## Minimum direct gaps of crystals that contain germanium

Listed here are 9 crystals that contain germanium with their minimum direct gaps, as calculated with optB86b-vdW in VASP 6.6.1. Before these calculations I relaxed the crystal structures with a different method, PBEsol. Of the quantities listed, only the mean atomic mass is not a calculated value, because it is given by the formula.

```
crystal          minimum direct gap (eV)  mean atomic mass (u)
Ru2SiGe (P2_1)                      0.28                  75.7
GeSnTe2 (Cm)                        0.29                 111.6
SiGe (wurtzite)                     0.49                  50.4
ZnGeO2 (P3m1)                       0.57                  42.5
Si7Ge (Amm2)                        0.65                  33.7
Cs3LiGe4 (Pnma)                     1.13                  87.0
HfSi2GeO8 (Pm)                      2.01                  36.3
Ge3N4 (Fd-3m)                       2.23                  39.1
Si3GeO8 (R3m)                       4.46                  23.7
```

The minimum direct gap ranges from 0.28 eV for Ru2SiGe to 4.46 eV for Si3GeO8. Where one crystal has a larger minimum direct gap than another, its mean atomic mass is usually lower. Compare Cs3LiGe4 and SiGe. Although the minimum direct gap of Cs3LiGe4 (1.13 eV) is larger than that of SiGe (0.49 eV), the mean atomic mass of Cs3LiGe4 (87.0 u) is higher than that of SiGe (50.4 u).